## Calculated lattice parameter a and formation energy of crystals of space group I4_1/amd

Using GPAW at the WC level, we obtained the lattice parameter a and formation energy of 6 crystals of space group I4_1/amd, as listed below. Unlike the other columns, the mean atomic mass is obtained from the formula rather than from the calculations.

\begin{tabular}{lrrr}
\hline
crystal & a (Å) & mean atomic mass (u) & formation energy (eV/atom) \\
\hline
TiO2 & 3.78 & 26.62 & -3.106 \\
HfO2 & 4.00 & 70.16 & -3.523 \\
SnO2 & 4.01 & 50.24 & -1.675 \\
LiSbS2 & 5.38 & 48.21 & -0.730 \\
SrCu2O2 & 5.41 & 49.34 & -1.384 \\
Cu2PbO2 & 5.44 & 73.26 & -0.590 \\
\hline
\end{tabular}

Among the crystals listed, the highest formation energy is found for Cu2PbO2, at -0.590 eV/atom, while HfO2 has the lowest, at -3.523 eV/atom. With few exceptions, the formation energy is higher where the lattice parameter a is larger.

For HfO2 and TiO2, the trend does not hold: the lattice parameter a is 4.00 Å for HfO2 and 3.78 Å for TiO2, whereas the formation energy is -3.523 eV/atom and -3.106 eV/atom, respectively, so the formation energy of HfO2 is lower. For HfO2 and SnO2, the lattice parameter a is nearly identical (4.00 Å, 4.01 Å), while the formation energy differs clearly (-3.523 eV/atom, -1.675 eV/atom).